### Defect formation energy and maximum shift of a host atom of silicon vacancies

Below are 12 silicon vacancies. Their defect formation energy and maximum shift of a host atom were calculated with PBEsol. The program was VASP 6.6.1.

```
crystal     crystal structure                                                                              defect  defect formation energy (eV)  max. shift of a host atom (Å)
HfCo2Si2               I4/mmm                                                        Si vacancy, cell of 24 atoms                           3.6                           0.25
Si2GeC                   P3m1                                          Si vacancy (site 5 of 6), cell of 35 atoms                           2.8                           0.50
Si                        R-3  Si vacancy (site 1 of 2), −1% biaxial strain in the (0001) plane, cell of 31 atoms                           2.3                           1.14
ZrHfTi2Si8                 Pm                                          Si vacancy (site 6 of 8), cell of 23 atoms                           1.4                           0.25
OsSi                    P2_13                                                        Si vacancy, cell of 31 atoms                           2.8                           0.12
Si5C3                      Pm                                          Si vacancy (site 3 of 5), cell of 31 atoms                          -0.1                           0.47
Si11Ge3                   R3m                                         Si vacancy (site 7 of 11), cell of 41 atoms                           2.4                           0.41
Hf3Si2                 P4/mbm                                                        Si vacancy, cell of 29 atoms                           1.5                           0.03
HfSiO4                   Cmmm                                                        Si vacancy, cell of 23 atoms                          12.4                           0.51
WSiC2                     R3m                                                        Si vacancy, cell of 27 atoms                           4.0                           0.31
Si7Sn                      R3                                         Si vacancy (next to 3 Si), cell of 31 atoms                           1.0                           1.27
HfSi3Ge2N8                 C2                                          Si vacancy (site 1 of 2), cell of 27 atoms                           6.1                           1.69
```

- For these crystals, knowing the maximum shift of a host atom does not help to guess the defect formation energy.
- Averaged over the 5 crystals that contain hafnium, the defect formation energy is 5.0 eV. Averaged over the others, it is 2.2 eV.
- The highest defect formation energy in the table belongs to the Si vacancy in HfSiO4, at 12.4 eV. The lowest belongs to the Si vacancy in Si5C3, at -0.1 eV.

The defect energies assume neutral defects. They also assume that atoms go to or come from the pure elements.